### A table of shear modulus, bulk modulus and Poisson's ratio for crystals that contain silicon

For 8 crystals that contain silicon, we calculate the shear modulus, bulk modulus and Poisson's ratio with PET-OMAD-S, running the calculations in UPET, and collect the results in the table below.

```
crystal     structure  shear modulus (GPa)  bulk modulus (GPa)  Poisson's ratio
LiAg2Si       Heusler                32.21                88.3             0.34
CaAlSiH          P3m1                38.34                55.2             0.22
Si3Ge5          P-43m                44.56                71.8             0.24
Pt6Si2Ge         Fmmm                49.25               208.2             0.39
ScHfNi4Si4       Cmmm                63.84               162.3             0.33
TaPdSi           Pnma                77.07               203.2             0.33
SiSn3O8          Immm                91.58               199.3             0.30
WSi           WC type                95.80               222.2             0.31
```

Crystals with a higher bulk modulus mostly have a higher shear modulus as well. The trend does not hold for Pt6Si2Ge and SiSn3O8. The bulk modulus of Pt6Si2Ge (208.2 GPa) exceeds that of SiSn3O8 (199.3 GPa), while the shear modulus of Pt6Si2Ge (49.25 GPa) is lower than the 91.58 GPa of SiSn3O8. WSi has the highest shear modulus in the table, 95.80 GPa, while LiAg2Si has the lowest, 32.21 GPa.